Below are PBEsol values of outward shift of the neighbours, density of states near the Fermi level, defect formation energy and maximum atomic spin moment for 10 iron vacancies, all calculated with the unnamed code.

```
crystal    crystal structure                                                defect  mean outward shift of neighbours (Å)  DOS within 0.4 eV of the Fermi level (states/eV per atom)  defect formation energy (eV)  max. spin moment of an atom (μB)
Al3Fe2                I4/mmm                          Fe vacancy, cell of 24 atoms                                 -0.06                                                      0.896                         1.227                              0.00
Fe3Ag             Cu3Au type                          Fe vacancy, cell of 31 atoms                                  0.00                                                      0.986                         1.303                              2.67
Fe7Ni                   Cmmm            Fe vacancy (site 4 of 4), cell of 31 atoms                                 -0.05                                                      1.055                         2.135                              2.50
Cr2FeO4               spinel                          Fe vacancy, cell of 27 atoms                                  0.09                                                      0.391                        -0.170                              3.24
CaFeSO                P6_3mc                          Fe vacancy, cell of 31 atoms                                  0.39                                                      0.554                         0.612                              2.99
MnFe3                 P4/mmm  Fe vacancy (next to 4 Fe and 4 Mn), cell of 31 atoms                                 -0.06                                                      1.172                         2.360                              2.40
Fe2Ni3Pt3               Pmm2            Fe vacancy (site 1 of 2), cell of 31 atoms                                  0.00                                                      0.899                         1.573                              3.04
FeCoB2                Pmn2_1                          Fe vacancy, cell of 31 atoms                                 -0.03                                                      0.655                         1.849                              1.27
FeGe                   P2_13                          Fe vacancy, cell of 31 atoms                                 -0.04                                                      0.814                         0.614                              1.52
AlFe3             Cu3Au type                          Fe vacancy, cell of 31 atoms                                 -0.02                                                      0.761                         1.917                              2.35
```

In most cases, the larger the outward shift of the neighbours, the larger the maximum atomic spin moment. Compared with the Fe vacancy in MnFe3, the Fe vacancy in FeCoB2 has a larger outward shift of the neighbours (-0.03 Å versus -0.06 Å) and yet a smaller maximum atomic spin moment (1.27 μB versus 2.40 μB).

Each defect is neutral, and its energy assumes that atoms are exchanged with the pure elements.